Below are the formation energy and volume per atom of 10 crystals of space group I4/mmm. All values come from PET-OMat-S calculations run in UPET.

| crystal | formation energy (eV/atom) | volume per atom (Å³) |
|---|---|---|
| V8Au | -0.0457 | 13.9 |
| Fe2Ni5Pd | -0.0554 | 11.7 |
| Pd5B | -0.0809 | 14.3 |
| LaMg2Zn2 | -0.2465 | 23.2 |
| Nb2MoN3 | -0.6557 | 10.9 |
| CeRu2Si2 | -0.8632 | 17.1 |
| La2Sb | -0.9042 | 32.9 |
| LuAu2 | -0.9106 | 20.1 |
| Nb4VN5 | -0.9493 | 10.7 |
| Hf2Nb2CrN5 | -1.1709 | 11.0 |

The largest volume per atom in the table belongs to La2Sb, at 32.9 Å³, and the smallest to Nb4VN5, at 10.7 Å³. Across these crystals, formation energy does not follow volume per atom in any obvious way. Taking the 3 crystals that contain niobium separately, their mean volume per atom is 10.9 Å³, and that of the others 19.0 Å³.